The table below lists the cohesive energies of 19 crystals of three elements, as calculated with AFQMC in the unnamed code with VASP 6.6.1. A prior relaxation with r2SCAN provided the crystal structures on which these calculations are based. The mean atomic mass is taken from the chemical formula and does not depend on the calculations.

| crystal | mean atomic mass (u) | cohesive energy (eV/atom) |
|---|---|---|
| LiAlO2 (R3m) | 16.48 | 5.41 |
| LiAlO2 (R-3m) | 16.48 | 5.71 |
| LiAlO2 (P4_12_12) | 16.48 | 5.69 |
| Si3CN4 (Pm) | 19.04 | 5.60 |
| Ca2MgO3 (P-3m1) | 25.41 | 5.31 |
| LiGaO2 (R3m) | 27.17 | 4.60 |
| ZnSiO3 (R3c) | 28.29 | 5.22 |
| B6SbP5 (P31m) | 28.46 | 5.03 |
| Si4SnC5 (P3m1) | 29.11 | 6.05 |
| AlCuO2 (R-3m) | 30.63 | 5.53 |
| CuPN2 (I-42d) | 30.63 | 4.50 |
| B2AsP (Cm) | 31.88 | 4.92 |
| SrCa2O3 (Immm) | 35.96 | 5.18 |
| ZnGeO3 (R3c) | 37.20 | 4.49 |
| Ca2CdO3 (P-3m1) | 40.09 | 4.73 |
| Sr3PbO4 (Pm-3m) | 66.76 | 4.96 |
| In2TeS4 (I4/m) | 69.35 | 3.28 |
| AlAgSe2 (P3m1) | 73.20 | 3.61 |
| SnSeS (I2_12_12_1) | 76.58 | 3.41 |

Among all entries, Si4SnC5 shows the highest cohesive energy and In2TeS4 the lowest cohesive energy, with values of 6.05 eV/atom and 3.28 eV/atom respectively. For most pairs of crystals in the table, the one whose cohesive energy is higher has the lower mean atomic mass. A counterexample appears with Si4SnC5 and LiAlO2 (R3m): with 6.05 eV/atom against 5.41 eV/atom, Si4SnC5 has the higher cohesive energy, and still its mean atomic mass is higher, at 29.11 u compared with 16.48 u.